Calculations with LDA in Quantum ESPRESSO give the transverse speed of sound, minimum direct gap and elastic constant C11 of 11 crystals of two elements, collected in the table.

\begin{tabular}{lrrrr}
\hline
crystal & structure & transverse speed of sound (km/s) & minimum direct gap (eV) & C11 (GPa) \\
\hline
Rb2Te & antifluorite & 1.3 & 2.13 & 23.40 \\
MgTe & wurtzite & 1.7 & 2.43 & 55.70 \\
AgCl & rock salt & 1.2 & 3.15 & 99.27 \\
SrSe & rock salt & 2.6 & 2.49 & 119.83 \\
MgSe & rock salt & 3.3 & 2.59 & 136.37 \\
BeH2 & rutile & 7.9 & 4.27 & 138.64 \\
BaO2 & I4/mmm & 2.7 & 1.98 & 151.89 \\
Cu2O & Pn-3m & 0.7 & 0.74 & 160.91 \\
MgS & rock salt & 4.6 & 3.82 & 164.11 \\
HgF2 & fluorite & 1.4 & 0.57 & 171.17 \\
Li2O & antifluorite & 6.0 & 5.86 & 229.13 \\
\hline
\end{tabular}

Crystals with a larger minimum direct gap tend to have a higher transverse speed of sound as well. Compared with BaO2, AgCl has a larger minimum direct gap, 3.15 eV against 1.98 eV, and nevertheless a lower transverse speed of sound, 1.2 km/s against 2.7 km/s.